Calculated minimum direct gaps of crystals of space group P6_3/mmc

For 6 crystals of space group P6_3/mmc, the minimum direct gaps were calculated with rSCAN, using GPAW 26.7.0. The results are gathered in the table below. The crystal structures were relaxed beforehand with PBE, a different method from the one used for these values. We should keep in mind that the mean atomic mass is taken from the formula. It is not a calculated result.

\begin{tabular}{lrr}
\hline
crystal & mean atomic mass (u) & minimum direct gap (eV) \\
\hline
LuGaO3 & 59 & 3.1 \\
GaAgO2 & 52 & 2.2 \\
Zn2In2O5 & 49 & 1.1 \\
Mg2In2O5 & 40 & 2.1 \\
ScN & 29 & 1.6 \\
C & 12 & 5.2 \\
\hline
\end{tabular}

Of all the crystals listed, C has the largest minimum direct gap, at 5.2 eV. The smallest minimum direct gap belongs to Zn2In2O5, at 1.1 eV. For these crystals the mean atomic mass does not follow the minimum direct gap in any clear way.